## Table of calculated gap between filled and empty levels, defect formation energy and maximum shift of a host atom: point defects in crystals that contain zinc

For 12 point defects in crystals that contain zinc, the gap between filled and empty levels, defect formation energy and maximum shift of a host atom were calculated with r2SCAN, using the unnamed plane-wave code. The results are given in the table below.

| crystal | crystal structure | defect | gap between filled and empty levels (eV) | defect formation energy (eV) | max. shift of a host atom (Å) |
|---|---|---|---|---|---|
| Zn2SeS | P-4m2 | Zn-on-Se antisite, cell of 32 atoms | 1.6 | 4.06 | 0.613 |
| Zn5CdTe6 | Cm | Te vacancy (site 3 of 6), cell of 23 atoms | 1.6 | 3.45 | 1.333 |
| ZnCd5Se3S3 | P3m1 | S vacancy (site 1 of 3), cell of 47 atoms | 1.4 | 3.03 | 0.808 |
| ZnN6 | C2 | N vacancy (site 8 of 8), cell of 41 atoms | 1.3 | 0.60 | 1.096 |
| Zn7Te4S3 | Imm2 | S vacancy (site 2 of 2), cell of 27 atoms | 1.2 | 3.64 | 0.575 |
| Zn3Hg2S5 | R3m | S vacancy (site 3 of 5), cell of 29 atoms | 0.9 | 4.13 | 0.710 |
| Mg2ZnCdO4 | P3m1 | Zn interstitial, cell of 33 atoms | 0.7 | 2.26 | 1.233 |
| MgZn5Te3S3 | Pm | Zn-on-Te antisite (site 1 of 3), cell of 24 atoms | 0.0 | 3.44 | 0.459 |
| Mg2Zn4Te5Se | P3m1 | Zn-on-Te antisite (site 5 of 5), cell of 36 atoms | 0.0 | 4.06 | 0.073 |
| ZnSnP2 | P-4m2 | P-on-Zn antisite, cell of 32 atoms | 0.0 | 3.79 | 0.048 |
| Mg5ZnO6 | Cm | Mg vacancy (site 5 of 5), cell of 35 atoms | 0.0 | 8.76 | 0.202 |
| ZnCu2GeS4 | I-42m | Cu interstitial, cell of 33 atoms | 0.0 | 2.26 | 0.144 |

The maximum shift of a host atom and the gap between filled and empty levels mostly move in the same direction. A crystal with a larger maximum shift of a host atom usually also has a larger gap between filled and empty levels. Compare the Zn interstitial in Mg2ZnCdO4 and the Zn-on-Se antisite in Zn2SeS: the maximum shift of a host atom is larger for the Zn interstitial in Mg2ZnCdO4 (1.233 Å as opposed to 0.613 Å), yet the gap between filled and empty levels of the Zn interstitial in Mg2ZnCdO4 is smaller, at 0.7 eV against 1.6 eV.

Averaged over the 3 crystals that contain cadmium, the maximum shift of a host atom is 1.125 Å, compared with 0.436 Å for the rest. Of the crystals in the table, the Te vacancy in Zn5CdTe6 has the largest maximum shift of a host atom, at 1.333 Å, and the P-on-Zn antisite in ZnSnP2 has the smallest, at 0.048 Å.

For these defects, which are neutral, the energies are based on exchanging atoms with the pure elements.